## Calculated Fermi velocity and density of states near the Fermi level for crystals of two elements

We calculated the Fermi velocity and density of states near the Fermi level of 13 crystals of two elements with LDA in Elk, and the table collects the results. Before these calculations, the crystal structures had been relaxed with rev-vdW-DF2. The mean atomic mass needs no calculation beyond the formula itself.

\begin{tabular}{lrrrr}
\hline
crystal & structure & mean atomic mass (u) & mean Fermi velocity (×10⁵ m/s) & DOS within 0.2 eV of the Fermi level (states/eV per atom) \\
\hline
Ca2N & R-3m & 31.4 & 4.49 & 0.31 \\
VS2 & CdI2 type & 38.4 & 3.24 & 0.71 \\
FeCl2 & R-3m & 42.2 & 1.36 & 0.84 \\
Sr2N & R-3m & 63.1 & 4.51 & 0.34 \\
NiSe & P4/nmm & 68.8 & 3.02 & 1.13 \\
NiSe & NiAs type & 68.8 & 4.04 & 0.65 \\
FeBr2 & CdI2 type & 71.9 & 1.07 & 1.03 \\
Ba2N & R-3m & 96.2 & 2.76 & 0.68 \\
WC & R3m & 97.9 & 4.46 & 0.43 \\
FeI2 & CdI2 type & 103.2 & 0.85 & 1.29 \\
WAs2 & I4/mmm & 111.2 & 5.13 & 0.71 \\
CdTe & rock salt & 120.0 & 5.75 & 0.47 \\
PbSe & CsCl type & 143.1 & 4.85 & 0.42 \\
\hline
\end{tabular}

Of all entries, FeI2 has the highest density of states near the Fermi level (1.29 states/eV per atom) and Ca2N has the lowest (0.31 states/eV per atom). A higher Fermi velocity tends to go with a lower density of states near the Fermi level in this table. WAs2 and WC go against this tendency: WAs2 has the higher Fermi velocity (5.13 ×10⁵ m/s against 4.46 ×10⁵ m/s), yet its density of states near the Fermi level, 0.71 states/eV per atom, is higher than that of WC, 0.43 states/eV per atom.